None of the values in this table are measured. The net spin moment per atom, basal-plane product of resistivity and mean free path and mean nearest-neighbour distance of these 7 crystals that contain cobalt come from PBEsol calculations carried out in VASP. Do not confuse the mean atomic mass with the calculated values. It is taken from the formula.

| crystal | net moment per atom (μB) | mean atomic mass (u) | basal-plane product of resistivity and mean free path (×10⁻¹⁶ Ω m²) | mean nearest-neighbour distance (Å) |
|---|---|---|---|---|
| TiCoNiCu (P4mm) | 0.047 | 57.26 | 17.8 | 2.43 |
| Fe2CoNi (I4/mmm) | 1.765 | 57.33 | 5.5 | 2.47 |
| FeCo (CsCl type) | 2.237 | 57.39 | 7.1 | 2.42 |
| Co3Rh (R-3m) | 1.402 | 69.93 | 5.2 | 2.46 |
| CoRu2 (CdI2 type) | 0.307 | 87.02 | 3.9 | 2.56 |
| FeCoPt (P3m1) | 1.535 | 103.29 | 5.6 | 2.49 |
| CoNiPt2 (R3m) | 0.765 | 126.95 | 5.0 | 2.51 |

In most cases, going to a crystal with a larger mean nearest-neighbour distance brings a smaller basal-plane product of resistivity and mean free path. The tendency does not hold everywhere. Take FeCoPt and Co3Rh: FeCoPt has the larger mean nearest-neighbour distance, 2.49 Å against 2.46 Å, but its basal-plane product of resistivity and mean free path of 5.6 ×10⁻¹⁶ Ω m² is larger than the 5.2 ×10⁻¹⁶ Ω m² of Co3Rh. Of all the crystals listed, TiCoNiCu has the largest basal-plane product of resistivity and mean free path (17.8 ×10⁻¹⁶ Ω m²) and CoRu2 the smallest (3.9 ×10⁻¹⁶ Ω m²).